For this table we calculated the formation energy, volume per atom and density of states near the Fermi level of 6 crystals of three elements, using PBE as implemented in VASP. The mean atomic mass is not a calculated result. It follows directly from the formula.

| crystal | structure | mean atomic mass (u) | formation energy (eV/atom) | volume per atom (Å³) | DOS within 0.2 eV of the Fermi level (states/eV per atom) |
|---|---|---|---|---|---|
| Si3Ge3Sn2 | R3m | 67.4 | 0.1094 | 25.37 | 0.054 |
| Ga5AsN4 | I-4m2 | 48.0 | -0.2520 | 13.74 | 0.094 |
| Ge3Sn4C3 | Imm2 | 72.9 | 0.6376 | 20.92 | 0.242 |
| TaMnSi4 | C2/m | 58.0 | -0.3322 | 13.27 | 0.331 |
| BaSrAs | Imm2 | 100.0 | -0.8229 | 36.49 | 0.468 |
| CdFe3Sn | R3m | 79.7 | 0.1530 | 16.12 | 0.934 |

The density of states near the Fermi level spans from 0.054 states/eV per atom for Si3Ge3Sn2 up to 0.934 states/eV per atom for CdFe3Sn. As a rule of thumb for this set, the higher the density of states near the Fermi level, the higher the mean atomic mass, with some exceptions. The trend does not hold for Ga5AsN4 and Si3Ge3Sn2. Ga5AsN4 has a higher density of states near the Fermi level than Si3Ge3Sn2 (0.094 states/eV per atom and 0.054 states/eV per atom). Its mean atomic mass of 48.0 u is still lower than the 67.4 u of Si3Ge3Sn2. As is usual for PBE, volumes are likely slightly too large and densities slightly too low.